This table holds 10 crystals that contain bromine. Each row gives the Young's modulus and volume per atom, calculated with PET-MAD-S 1.6 in UPET.

```
crystal,structure,Young's modulus (GPa),volume per atom (Å³)
CsTlBr2,P-3m1,14.79,42.54
CsRbBr2,R-3m,16.21,45.15
KPbIBrCl,Pmmm,21.27,42.06
Au4BrN,I-4m2,24.45,19.06
Rb12IBr10Cl,C2/m,27.76,35.73
KHfPBr2,P-6m2,29.24,30.80
LiCuHBr,R3m,32.00,16.66
Na3LiAgBr2Cl3,Imm2,37.42,22.50
NaLiBrCl,R3m,38.95,21.30
La2Br3F3,P-6,49.05,21.99
```

Crystals with a larger volume per atom mostly have a lower Young's modulus. An exception is Na3LiAgBr2Cl3 against Au4BrN: Na3LiAgBr2Cl3 has the larger volume per atom of the two (22.50 Å³ against 19.06 Å³), yet its Young's modulus of 37.42 GPa is higher than that of Au4BrN (24.45 GPa). La2Br3F3 has the highest Young's modulus in the table, at 49.05 GPa. CsTlBr2 has the lowest, at 14.79 GPa. These results say nothing about whether each crystal can be made. Some of the crystals exist only on paper.